Crystals of two elements: mean nearest-neighbour distance and density

For 6 crystals of two elements, the table gives mean nearest-neighbour distance and density. The values come from SevenNet-l3i5 calculations that I run in SevenNet. No calculation goes into the mean atomic mass. The formula fixes it.

| crystal | structure | mean atomic mass (u) | mean nearest-neighbour distance (Å) | density (g/cm³) |
|---|---|---|---|---|
| TlI | CsCl type | 166 | 3.698 | 7.064 |
| Hf5Se4 | I4/m | 134 | 2.759 | 10.197 |
| NbC | zinc blende | 52 | 2.105 | 6.067 |
| LuTe2 | P4/nmm | 143 | 3.119 | 8.434 |
| RuMo | WC type | 99 | 2.747 | 10.956 |
| TiNi3 | Cu3Au type | 56 | 2.550 | 7.928 |

NbC has the smallest mean nearest-neighbour distance, 2.105 Å, and TlI the largest, 3.698 Å. If you sort the table by mean atomic mass, you get the same order as by mean nearest-neighbour distance, without a single exception.